The table below lists density and lattice parameter a for 14 crystals of space group R3m. These are calculated values, obtained with revPBE+D3 using SIESTA 5.4.2. The average atomic mass is just a consequence of the composition, so it is not an output of the calculations.

| crystal | density (g/cm³) | a (Å) | mean atomic mass (u) |
|---|---|---|---|
| Ga7As2P5 | 4.342 | 3.94 | 56.63 |
| Bi2Sb2Se3S3 | 6.220 | 4.10 | 99.46 |
| MgZnO2 | 4.072 | 3.28 | 30.42 |
| Ga2TeSe | 5.013 | 4.03 | 86.50 |
| CdHgS2 | 6.142 | 4.17 | 94.28 |
| BiSb3Te6 | 6.624 | 4.39 | 133.99 |
| Cd2PCl | 4.318 | 4.32 | 72.81 |
| Sr2IBrCl2 | 3.588 | 4.88 | 75.49 |
| BiSb3S6 | 5.100 | 3.99 | 76.66 |
| HgCdTe2 | 6.637 | 4.66 | 142.05 |
| BiSbTe2S | 6.600 | 4.31 | 123.60 |
| GaInN2 | 6.385 | 3.38 | 53.14 |
| BiSb3Se6 | 6.181 | 4.14 | 104.81 |
| HgCdSe2 | 6.662 | 4.37 | 117.74 |

The highest density in the table belongs to HgCdSe2 (6.662 g/cm³), and the lowest to Sr2IBrCl2 (3.588 g/cm³). The density and the mean atomic mass broadly move together here. A higher density usually means a higher mean atomic mass, though not in every case.

An example that does not fit is GaInN2 against Ga2TeSe: 6.385 g/cm³ against 5.013 g/cm³ in density, but 53.14 u against 86.50 u in mean atomic mass, so the mean atomic mass of GaInN2 is lower. The atoms of Ga2TeSe are heavier than those of GaInN2, yet Ga2TeSe is the less dense of the two. The reason is that they take up more room: the volume per atom is 28.7 Å³ for Ga2TeSe against 13.8 Å³ for GaInN2. Since density is mean atomic mass over volume per atom, the extra volume outweighs the extra mass. Splitting the table helps here: the 3 crystals that contain mercury average 6.480 g/cm³ in density, the others 5.313 g/cm³.